We calculated the change in volume per atom, distance to the site's neighbours and substitution energy of 11 point defects in crystals that contain ruthenium with PET-OMAD-S, using UPET 0.3.1, and the results are given below.

\begin{tabular}{lrrrrr}
\hline
crystal & crystal structure & defect & change in volume (\%) & mean distance to neighbours (Å) & substitution energy (eV) \\
\hline
NiRuGe2 & Pmn2\_1 & Pt-doped, cell of 32 atoms & 0.893 & 2.5133 & 0.000 \\
Ti2TaNbRu4 & P4/mmm & Hf-doped, cell of 32 atoms & 0.455 & 2.7164 & -0.831 \\
Pt3Ru2 & R-3m & Ag-doped, cell of 35 atoms & 0.206 & 2.7769 & 0.335 \\
LaRu2Si2 & I4/mmm & Pt-doped, cell of 25 atoms & 0.048 & 2.4413 & -0.915 \\
Ga4CuRu & Pmmm & Ir-doped, cell of 24 atoms & -0.121 & 2.5738 & -0.450 \\
BaRu2As2 & I4/mmm & Ge-doped, cell of 25 atoms & -0.384 & 2.4202 & 0.528 \\
Al4Ni2AgRu & P4/mmm & Cu-doped, cell of 32 atoms & -1.405 & 2.5232 & -0.629 \\
TaNb2Ru2W & P4mm & V-doped, cell of 24 atoms & -1.140 & 2.7132 & 0.335 \\
NiIr2RuSi8 & Cmmm & Ga-doped, cell of 24 atoms & 1.446 & 2.5749 & 2.555 \\
TiRuGe & P4/nmm & Si-doped, cell of 24 atoms & -0.530 & 2.6197 & -0.274 \\
RuAs2 & Pnnm & Se-doped, cell of 24 atoms & 0.307 & 2.4717 & 0.015 \\
\hline
\end{tabular}

The change in volume per atom ranged from −1.405 % for Cu-doped Al4Ni2AgRu to 1.446 % for Ga-doped NiIr2RuSi8. No clear relation between change in volume per atom and substitution energy showed up in this table. We considered neutral defects only, and their energies refer to the pure elements as the source and sink of atoms.